This file holds mean nearest-neighbour distances for 10 crystals that contain niobium. The values come from MS0 calculations run in VASP. The mean atomic mass is given by the formula of each crystal. It is not a result of the calculations.

```
crystal            mean atomic mass (u)  mean nearest-neighbour distance (Å)
NaNbO3 (P4mm)                        33                                2.008
LiNbO2 (P6_3/mmc)                    33                                2.111
RbNbO3 (P4mm)                        45                                2.086
TaNbC2 (P-6m2)                       74                                2.227
TaNbN2 (P-6)                         75                                2.083
NbAl5Pt2 (I4/mmm)                    77                                2.602
Nb6As5P (P-62m)                      80                                2.583
Nb6CoRh (Pm-3)                       90                                2.606
NbMo3 (Fm-3m)                        95                                2.752
NbRu3 (P6_3/mmc)                     99                                2.697
```

The largest mean nearest-neighbour distance belongs to NbMo3 (2.752 Å). The smallest mean nearest-neighbour distance belongs to NaNbO3 (2.008 Å). As a rule of thumb, a larger mean nearest-neighbour distance comes with a higher mean atomic mass in this table. Some crystals do not follow it. Compare LiNbO2 and TaNbN2. LiNbO2 has the larger mean nearest-neighbour distance, 2.111 Å against 2.083 Å. But its mean atomic mass is lower, 33 u against 75 u. The mean nearest-neighbour distance is almost equal for LiNbO2 and TaNbN2, at 2.111 Å and 2.083 Å. The mean atomic mass is not: 33 u for LiNbO2, 75 u for TaNbN2.